Density and Young's modulus of crystals that contain tellurium: calculated values

For 10 crystals that contain tellurium, the density and Young's modulus were calculated with SevenNet-0+D3(BJ), using SevenNet, and are listed below. The calculations do not determine the mean atomic mass, which the formula gives. Calculations of this kind do not show whether all of these crystals can be made. Some exist only on paper.

```
crystal       structure  mean atomic mass (u)  density (g/cm³)  Young's modulus (GPa)
Bi2Sb4Te7Se2         Cm                130.41            7.006                     34
Ga4TeSeS2           R3m                 68.70            4.746                     30
In2TeSe            P3m1                109.05            5.594                     21
Al4TeSeS2           R3m                 47.33            3.283                     31
BiSbTe2Se        P2_1/m                132.98            7.153                     31
BiSbTeSe2          C2/m                123.26            7.073                     38
Ga2Tl2TeSe3        P3m1                114.09            6.529                     20
Zn4TeSeS2          P3m1                 66.53            4.934                     53
Ga4Te2SeS          P3m1                 80.64            5.113                     29
Bi2TeSe2             Cm                140.70            7.736                     33
```

- The Young's modulus ranges from 20 GPa for Ga2Tl2TeSe3 to 53 GPa for Zn4TeSeS2.
- The density and the Young's modulus appear unrelated in these data.
- A mean Young's modulus of 26 GPa is found for the 3 crystals that contain gallium, compared with 34 GPa for the rest.